For 9 films with (111) faces, mean nearest-neighbour distance and maximum atomic spin moment were calculated with PBEsol, using Quantum ESPRESSO. The table gives the results.

| crystal | crystal structure | film | mean nearest-neighbour distance (Å) | max. spin moment of an atom (μB) |
|---|---|---|---|---|
| Ti4V2Ni3(111) | – | 10 Å, V at the surface | 2.44 | 1.7 |
| Co(111) | fcc | 16.0 Å | 2.42 | 1.8 |
| FeNi3(111) | Cu3Au type | 8.1 Å | 2.42 | 2.9 |
| Mn3Ge(111) | Cu3Au type | 4.1 Å | 2.35 | 0.9 |
| FeCo(111) | – | 8 Å, Fe at the surface | 2.44 | 2.4 |
| MnNi3(111) | – | 8 Å, Ni at the surface | 2.45 | 3.4 |
| Fe(111) | bcc | 4.9 Å | 2.37 | 2.8 |
| K2MoCl6(111) | Fm-3m | 16.8 Å | 2.59 | 1.3 |
| FeCo3(111) | Cu3Au type | 6.0 Å | 2.44 | 2.7 |

Sorting by mean nearest-neighbour distance does not bring out any clear order in maximum atomic spin moment. 2.59 Å for K2MoCl6(111) is the largest mean nearest-neighbour distance listed. The smallest is 2.35 Å, for Mn3Ge(111).